Effective electron mass and minimum direct gap for a set of crystals of space group Cm

Listed below are 10 crystals of space group Cm with their effective electron mass and minimum direct gap. The values were calculated in VASP at the PBEsol level. Some of these crystals exist only on paper, and calculations of this kind could not show whether all of them can be made.

```
crystal      electron mass (mₑ)  minimum direct gap (eV)
MgTi2ZnO6                 1.512                    3.641
CaCu2SnSe3S               0.111                    0.451
Li4Nb4SO7                 2.051                    1.521
AlIn2As3                  0.029                    0.298
LaBi3O8                   2.091                    1.244
ZnCd2HgS4                 0.098                    0.347
Al2Ga3BN6                 0.276                    2.966
Al3Ga3As2N4               0.162                    1.897
Zn5CdO6                   0.087                    0.385
Mg3Zn3Cd2O8               0.201                    0.601
```

- The effective electron mass ranged from 0.029 mₑ for AlIn2As3 to 2.091 mₑ for LaBi3O8.
- The minimum direct gap tended to follow the effective electron mass. Crystals whose effective electron mass was larger generally showed a larger minimum direct gap.
- The tendency did not hold for LaBi3O8 and Al2Ga3BN6. LaBi3O8 had an effective electron mass of 2.091 mₑ and a minimum direct gap of 1.244 eV, while Al2Ga3BN6 had 0.276 mₑ and 2.966 eV, so the larger effective electron mass came with the smaller minimum direct gap.
- Splitting the table into the 5 crystals that contain oxygen and the rest gave mean effective electron masses of 1.188 mₑ and 0.135 mₑ.